**Crystals that contain silicon: Fermi velocities**

The table lists the Fermi velocities of 6 crystals that contain silicon, calculated with RPBE in PySCF. The crystal structures had been relaxed beforehand with PBE. The mean atomic mass is not a calculated result but follows from the formula.

| crystal | structure | mean atomic mass (u) | mean Fermi velocity (×10⁵ m/s) |
|---|---|---|---|
| SiPb | rock salt | 117.6 | 13.4 |
| SiPb | I-4m2 | 117.6 | 11.7 |
| SiPb3 | R3m | 162.4 | 6.0 |
| Ni2SiGe | Pmm2 | 54.5 | 5.7 |
| WSiGe | I4mm | 94.9 | 4.7 |
| VNi2Si | Pmm2 | 49.1 | 2.6 |

The highest Fermi velocity in the table belongs to SiPb (rock salt), at 13.4 ×10⁵ m/s. The lowest Fermi velocity belongs to VNi2Si, at 2.6 ×10⁵ m/s. In most cases, a higher Fermi velocity goes with a higher mean atomic mass.

The tendency does not hold for SiPb (rock salt) and SiPb3. Although SiPb (rock salt) has the higher Fermi velocity, 13.4 ×10⁵ m/s compared with 6.0 ×10⁵ m/s, its mean atomic mass of 117.6 u is lower than the 162.4 u of SiPb3. Crystals that contain lead, 3 in number, average a Fermi velocity of 10.4 ×10⁵ m/s. The rest average 4.3 ×10⁵ m/s.